Crystals of space group Cmmm: maximum zone-centre phonon frequency without LO shift, density and minimum optical phonon frequency

For 16 crystals of space group Cmmm, the maximum zone-centre phonon frequency without LO shift, density and minimum optical phonon frequency given below were obtained from MACE-MPA-0 calculations carried out in MACE.

\begin{tabular}{lrrr}
\hline
crystal & max. phonon at Γ, no LO shift (cm⁻¹) & density (g/cm³) & min. optical phonon at Γ (cm⁻¹) \\
\hline
InFe5 & 280.4 & 8.195 & 94 \\
Zr2Sn3O10 & 715.5 & 5.976 & 65 \\
GeTeO4 & 617.1 & 5.966 & -163 \\
Fe9AuSn2 & 220.5 & 9.399 & 63 \\
HfTiO4 & 758.4 & 6.869 & -188 \\
Pd2PbO3 & 598.6 & 8.495 & -225 \\
GeSnS4 & 317.9 & 3.980 & -69 \\
K3TaNb2O9 & 824.9 & 5.242 & -192 \\
Fe2Ni5Pt & 256.7 & 10.505 & 118 \\
La3ScAl2O9 & 739.1 & 6.157 & -100 \\
BaCa2Ti3O9 & 816.0 & 4.580 & -154 \\
Ta2S5 & 362.2 & 4.986 & -117 \\
TaW5 & 199.2 & 18.577 & 63 \\
MnPt5 & 198.7 & 18.579 & 86 \\
ZrSiO4 & 803.9 & 4.809 & 143 \\
TaBiS4 & 362.8 & 5.799 & -61 \\
\hline
\end{tabular}

Among these crystals, MnPt5 has the highest density (18.579 g/cm³) and GeSnS4 the lowest density (3.980 g/cm³). A higher maximum zone-centre phonon frequency without LO shift is, for most entries, accompanied by a lower density. One exception concerns HfTiO4 and GeSnS4. The maximum zone-centre phonon frequency without LO shift is higher for HfTiO4 (758.4 cm⁻¹) than for GeSnS4 (317.9 cm⁻¹), whereas the density is higher for HfTiO4 (6.869 g/cm³) than for GeSnS4 (3.980 g/cm³). A further deviation concerns La3ScAl2O9. Its maximum zone-centre phonon frequency without LO shift is higher than that of Ta2S5 (739.1 cm⁻¹ against 362.2 cm⁻¹), but its density is nevertheless higher, at 6.157 g/cm³ compared with 4.986 g/cm³ for Ta2S5. Averaged over the 8 crystals that contain oxygen, the density is 6.012 g/cm³. For the remaining crystals the mean is 10.002 g/cm³. Imaginary phonon frequencies are listed in the table as negative values. Any such value shows that the structure, in this form, is not stable. These calculations say nothing about whether all of the crystals can be made, and some exist only on paper.